### Table of band gaps for crystals that contain cadmium

The following table contains calculated values: the band gaps of 13 crystals that contain cadmium, obtained with WC in SIESTA. The crystal structures had been relaxed with PBEsol before these calculations. The mean atomic mass is not a result of the calculations. It follows directly from the chemical formula.

| crystal | mean atomic mass (u) | band gap (eV) |
|---|---|---|
| CdSiN2 (R3m) | 42 | 0.0 |
| BaCdAsF (P4/nmm) | 86 | 1.0 |
| Lu4CdPt (F-43m) | 168 | 0.0 |
| Cd2Sn2SeS3 (Cm) | 80 | 0.2 |
| CaZn5CdNi5 (P3m1) | 64 | 0.0 |
| CdPb5Se6 (C2/m) | 135 | 0.7 |
| CdPb5S6 (C2/m) | 112 | 0.7 |
| CaCd2As2 (P-3m1) | 83 | 0.4 |
| CaZn5CdPd5 (P3m1) | 84 | 0.0 |
| ZnCd2Te2Se (P3m1) | 104 | 0.5 |
| Cd3Te2Se (Imm2) | 112 | 0.6 |
| CdSe2O5 (C2/c) | 44 | 2.9 |
| CdSnP2 (P3m1) | 73 | 0.0 |

The 5 crystals that contain selenium have a mean band gap of 1.0 eV, while the others have one of 0.3 eV. Knowing the band gap of a crystal in this table does not allow a reliable estimate of its mean atomic mass.